**Crystals of four elements: calculated minimum optical phonon frequency and bulk modulus**

For 10 crystals of four elements, the minimum optical phonon frequency and bulk modulus were calculated in UPET 0.3.1 at the PET-MAD-S 1.6+D3(BJ) level and are listed below.

| crystal | structure | min. optical phonon at Γ (cm⁻¹) | bulk modulus (GPa) |
|---|---|---|---|
| GaInAsP | Pmm2 | 73.78 | 66.82 |
| GaIn5Sb4P2 | Cm | 31.81 | 51.05 |
| La2SeCl2F2 | R-3m | 52.89 | 48.37 |
| SiBPN4 | R3 | 193.42 | 211.53 |
| Pt2SnSe4S2 | C2 | 72.97 | 41.39 |
| Sr2InSbN4 | C2/m | 105.53 | 138.14 |
| Ga2In2TeSe3 | P3m1 | 18.17 | 29.27 |
| Ga6TeSe3S2 | Cm | 56.91 | 30.80 |
| Cd4HgTe4Se | Imm2 | 17.12 | 41.38 |
| ScGaInN3 | P3m1 | 109.93 | 223.99 |

Bulk modulus ranges from 29.27 GPa for Ga2In2TeSe3 up to 223.99 GPa for ScGaInN3. Crystals with a higher minimum optical phonon frequency mostly have a higher bulk modulus as well, though not in every case. Against the tendency, Pt2SnSe4S2 shows a higher minimum optical phonon frequency than GaIn5Sb4P2 (72.97 cm⁻¹ vs. 31.81 cm⁻¹), while its bulk modulus is lower (41.39 GPa vs. 51.05 GPa). Of the crystals in the table, 3 contain nitrogen. Their mean bulk modulus is 191.22 GPa, compared with 44.15 GPa for the remainder.

As a caveat, a calculation of this type cannot confirm that all of these crystals can be made. Some are known only on paper.